The following table summarises the defect formation energy and gap between filled and empty levels obtained so far for 10 point defects in crystals that contain zirconium. Every value comes from a calculation with PBEsol, run in the unnamed code.

| crystal | crystal structure | defect | defect formation energy (eV) | gap between filled and empty levels (eV) |
|---|---|---|---|---|
| Zr2HfGeO8 | Pm | Li interstitial, cell of 25 atoms | -0.5 | 0.0 |
| Zr2HfTiO8 | C222 | Hf-on-Zr antisite, cell of 36 atoms | -0.2 | 3.0 |
| ZrHf2TiO8 | I-4 | Hf-on-Zr antisite, cell of 48 atoms | -0.1 | 3.4 |
| ZrTlCuN2 | P-4m2 | Cu vacancy, cell of 39 atoms | 0.0 | 0.0 |
| ZrHf2Ni4Sb4 | I-42m | Ni vacancy, cell of 32 atoms | 1.4 | 0.4 |
| Sr2ZrCu2Se5 | C2/m | Se interstitial, cell of 31 atoms | 1.6 | 0.4 |
| ZrHfGe2O8 | I-4 | O vacancy (site 2 of 2), cell of 23 atoms | 4.0 | 2.7 |
| Zr3Ni3Sb4 | I-43d | Sb interstitial, cell of 41 atoms | 4.5 | 0.0 |
| ScZrAgSe4 | Imma | Zr vacancy, cell of 27 atoms | 6.6 | 0.0 |
| ZrHfTi2O8 | C222 | Ti vacancy, cell of 35 atoms | 12.4 | 0.9 |

Of all the entries, the Ti vacancy in ZrHfTi2O8 shows the highest defect formation energy, namely 12.4 eV, and the Li interstitial in Zr2HfGeO8 the lowest, namely -0.5 eV. Within this set, the gap between filled and empty levels does not follow the defect formation energy in any recognisable way.

The defects are neutral, and their energies refer to atoms exchanged with the pure elements.